Crystals that contain oxygen: mean nearest-neighbour distance and band gap

The table gives mean nearest-neighbour distance and band gap for 17 crystals that contain oxygen, calculated with PW91 in SIESTA. The mean atomic mass column follows directly from each formula.

| crystal | structure | mean nearest-neighbour distance (Å) | mean atomic mass (u) | band gap (eV) |
|---|---|---|---|---|
| P2O3 | P-3m1 | 1.665 | 22 | 0.0 |
| BaMoAs2O8 | C2/m | 1.853 | 43 | 0.0 |
| ZnO | rock salt | 2.157 | 41 | 0.9 |
| Ba2TiO4 | I4/mmm | 2.228 | 55 | 1.8 |
| MgZnO2 | Cmmm | 1.973 | 30 | 2.0 |
| Ti3SiO8 | C222 | 1.866 | 25 | 2.0 |
| Ba2ZrTiO6 | Fm-3m | 2.195 | 51 | 2.3 |
| TiO2 | P4_2/nmc | 1.898 | 27 | 2.5 |
| TaNbP2O10 | P4mm | 1.625 | 35 | 3.1 |
| La2HfTiO7 | Imma | 2.107 | 56 | 3.1 |
| MgO | P4_2/mnm | 1.979 | 20 | 3.2 |
| ZrHf2TiO8 | P-42m | 2.008 | 52 | 3.3 |
| Ba3ZrHf2O9 | P-3m1 | 2.276 | 67 | 3.3 |
| Ba2LaTaO6 | C2/m | 2.198 | 69 | 3.5 |
| ZrHfO4 | Pmmn | 2.079 | 56 | 4.1 |
| LaMg2TaO6 | R-3 | 2.064 | 46 | 4.2 |
| LaOF | P4/nmm | 2.393 | 58 | 4.3 |

- As a rule, though not in every case, the crystals with a larger mean nearest-neighbour distance also have a higher mean atomic mass.
- The tendency fails for MgO and TaNbP2O10: mean nearest-neighbour distance 1.979 Å against 1.625 Å, mean atomic mass 20 u against 35 u. The crystal with the larger mean nearest-neighbour distance, MgO, has the lower mean atomic mass.
- For MgO and ZrHf2TiO8 the mean nearest-neighbour distances are nearly equal, 1.979 Å and 2.008 Å, while the mean atomic masses differ clearly, 20 u and 52 u.
- Mean nearest-neighbour distance ranges from 1.625 Å for TaNbP2O10 to 2.393 Å for LaOF.

Band gaps calculated with PW91 are usually smaller than measured ones. Not all of these crystals are necessarily possible to make, which these calculations cannot show, and some exist only on paper.